Formation energy, maximum atomic spin moment and mean nearest-neighbour distance, crystals of space group Pmn2_1 that contain silicon

Calculated formation energy, maximum atomic spin moment and mean nearest-neighbour distance of 6 crystals of space group Pmn2_1 that contain silicon. Method PBEsol, program GPAW 26.7.0.

```
crystal  formation energy (eV/atom)  max. spin moment of an atom (μB)  mean nearest-neighbour distance (Å)
ZrMnSi2                       -0.64                              1.10                                2.450
HfMnSi2                       -0.59                              1.09                                2.444
NbMnSi2                       -0.48                              1.22                                2.410
TiMnSi2                       -0.57                              0.94                                2.404
Fe2SiGe                       -0.29                              1.40                                2.320
FeCuSi2                       -0.25                              0.95                                2.293
```

Formation energy is highest for FeCuSi2 (-0.25 eV/atom) and lowest for ZrMnSi2 (-0.64 eV/atom). Formation energy tends to fall as mean nearest-neighbour distance rises in this table. An exception is NbMnSi2: its mean nearest-neighbour distance is larger than that of TiMnSi2 (2.410 Å against 2.404 Å), yet its formation energy is higher (-0.48 eV/atom against -0.57 eV/atom). With one element replaced down its group (TiMnSi2 -0.57 eV/atom, ZrMnSi2 -0.64 eV/atom, HfMnSi2 -0.59 eV/atom), formation energy does not change in one direction.